Using the unnamed code with PBEsol, the Debye temperature and band gap were calculated for 11 crystals of space group Imm2, and the results are gathered in the table.

```
crystal	elastic Debye temperature (K)	band gap (eV)
AlGa2N3	680.80	2.41
ScGa2InO6	544.11	2.30
YSc2In2N5	597.26	1.18
Zr3Mn3Ir3SiGe2	363.91	0.40
TaNbN2	702.03	0.39
Al2Ga3Sb4As	276.94	0.28
AgSi2P3	413.94	0.00
W4Si7Ge	597.71	0.00
ZrV2CN2	728.46	0.00
In2AuSb3	103.38	0.00
NbMoN2	756.31	0.00
```

The mean band gap is 1.66 eV among the 3 crystals that contain gallium and 0.25 eV among the rest. Within this table, the band gap and the Debye temperature show no clear relation to each other.